For 7 crystals that contain nitrogen, the table gives the volume per atom and maximum zone-centre phonon frequency without LO shift. The values come from calculations with MACE-MPA-0, carried out in MACE.

| crystal | volume per atom (Å³) | max. phonon at Γ, no LO shift (cm⁻¹) |
|---|---|---|
| GaN (rock salt) | 9.7 | 137.1 |
| Y6ScBN8 (P2/m) | 13.6 | 598.6 |
| AlGaIn5N7 (R3m) | 14.7 | 722.0 |
| ZrHf3N4 (Imm2) | 11.8 | 594.3 |
| YSc5N6 (Pmmm) | 12.1 | 631.1 |
| NbMnN (I-4m2) | 12.4 | 634.0 |
| Sc2In2BN5 (R3m) | 11.1 | 616.0 |

The maximum zone-centre phonon frequency without LO shift broadly follows the volume per atom. Y6ScBN8 and YSc5N6 form an exception. The volume per atom of Y6ScBN8 (13.6 Å³) is larger than that of YSc5N6 (12.1 Å³). Even so, the maximum zone-centre phonon frequency without LO shift of Y6ScBN8 (598.6 cm⁻¹) is lower than that of YSc5N6 (631.1 cm⁻¹). Of all crystals in the table, AlGaIn5N7 has the largest volume per atom, at 14.7 Å³. The smallest volume per atom belongs to GaN, at 9.7 Å³.